The table below lists density of states near the Fermi level and work function for 9 films that contain titanium, all calculated with PBE in VASP.

```
crystal	crystal structure	film	DOS within 0.2 eV of the Fermi level (states/eV per atom)	work function (eV)
TiVBC(110)	–	8 Å, Ti at the surface	0.333	4.579
TiVC2(11-20)	R-3m	6.0 Å	0.489	4.024
TiPtSi2(100)	Pmn2_1	7.1 Å	0.617	3.805
HfTiN2(11-20)	P-6m2	4.6 Å	0.681	3.681
Ti3WCN(010)	Imm2	4.3 Å	0.773	3.489
TiCuGe(100)	Cmcm	7.5 Å	0.833	4.065
Ti3Se4(0001)	P6_3/m	8.9 Å	0.849	4.482
Ti3AlGaSn(001)	–	14 Å, Sn at the surface	0.872	4.205
Ti2O(10-10)	CdI2 type	5.2 Å	1.706	3.544
```

- The density of states near the Fermi level runs from 0.333 states/eV per atom for TiVBC(110) up to 1.706 states/eV per atom for Ti2O(10-10).
- Knowing the work function here doesn't tell you much about the density of states near the Fermi level.
- On average, the density of states near the Fermi level is 0.532 states/eV per atom for the 3 crystals that contain carbon and 0.926 states/eV per atom for the others.